We calculated the elastic constant C11, minimum optical phonon frequency and mean nearest-neighbour distance of 11 crystals of space group P-6m2 with PET-OMat-S, using UPET 0.3.1. The table shows the results.

| crystal | C11 (GPa) | min. optical phonon at Γ (cm⁻¹) | mean nearest-neighbour distance (Å) |
|---|---|---|---|
| In2CuAg | 77.3 | 45 | 2.845 |
| TaZnN2 | 452.9 | 53 | 2.191 |
| NiRh5 | 379.0 | 59 | 2.644 |
| Co7Sn4 | 212.0 | -45 | 2.495 |
| Co2NiIr | 372.6 | 100 | 2.504 |
| TaCr5N6 | 581.0 | 73 | 2.049 |
| MgTaHg6 | 80.6 | -30 | 2.999 |
| Cu6RhIr | 240.3 | 74 | 2.593 |
| W5MoN6 | 609.3 | 41 | 2.193 |
| Cu2AuSn | 99.1 | 84 | 2.575 |
| K3In3Bi2 | 18.4 | -35 | 3.368 |

The mean nearest-neighbour distance and the elastic constant C11 tend to move in opposite directions: a larger mean nearest-neighbour distance usually goes with a lower elastic constant C11. NiRh5 and Co7Sn4 break the pattern. The mean nearest-neighbour distance is 2.644 Å for NiRh5 and 2.495 Å for Co7Sn4, yet the elastic constant C11 of NiRh5, 379.0 GPa, is higher than the 212.0 GPa of Co7Sn4. The mean nearest-neighbour distance ranges from 2.049 Å for TaCr5N6 to 3.368 Å for K3In3Bi2.

The phonon frequencies are listed in the table, where imaginary frequencies are written as negative numbers. Any such value means the structure is not stable in this form.